Calculations with PBE+D3(BJ) in GPAW gave the volume per atom and density listed here for 6 crystals of space group Pm that contain oxygen.

| crystal | volume per atom (Å³) | density (g/cm³) |
|---|---|---|
| SnPb3O4 | 18.8 | 8.9 |
| MgSn5O6 | 18.0 | 5.5 |
| CdSn5O6 | 17.1 | 6.5 |
| MgSnO2 | 15.8 | 4.6 |
| ZnSnO2 | 14.9 | 6.0 |
| CrMoO6 | 14.8 | 3.4 |

Where the density was higher, the volume per atom was usually larger too. CdSn5O6 and MgSn5O6 went against this. CdSn5O6 had the higher density, 6.5 g/cm³ against 5.5 g/cm³, but its volume per atom, 17.1 Å³, was smaller than the 18.0 Å³ of MgSn5O6. Density is the mean atomic mass divided by the volume per atom. With mass in u and volume in Å³, multiplying by 1.6605 gives g/cm³. The lowest density in the table belonged to CrMoO6 (3.4 g/cm³), the highest to SnPb3O4 (8.9 g/cm³).